The table below lists the lattice parameter a and band gap of 13 crystals of space group F-43m that contain nitrogen, all calculated with PBEsol in Quantum ESPRESSO 7.5.

| crystal | a (Å) | band gap (eV) |
|---|---|---|
| CsRbW4N12 | 10.626 | 0.00 |
| GeSn5N8 | 8.916 | 0.39 |
| Hf5GeN8 | 8.904 | 0.78 |
| Si4GePbN8 | 8.123 | 1.89 |
| SiGe5N8 | 8.153 | 1.91 |
| ZrSi4GeN8 | 8.082 | 2.87 |
| HfSi4GeN8 | 8.074 | 2.95 |
| TiSi4GeN8 | 7.954 | 3.05 |
| Al6GaBN8 | 8.618 | 3.10 |
| HfSi5N8 | 8.006 | 3.14 |
| TiSi5N8 | 7.882 | 3.15 |
| ScAl6GaN8 | 8.910 | 3.30 |
| Si5GeN8 | 7.821 | 3.41 |

There is a general tendency for the band gap to be smaller where the lattice parameter a is larger. This does not hold for ScAl6GaN8 compared with ZrSi4GeN8. With a larger lattice parameter a, 8.910 Å versus 8.082 Å, ScAl6GaN8 nonetheless has a larger band gap, 3.30 eV versus 2.87 eV. For Hf5GeN8 and ScAl6GaN8, the lattice parameter a is nearly identical (8.904 Å and 8.910 Å), whereas the band gap differs markedly (0.78 eV and 3.30 eV).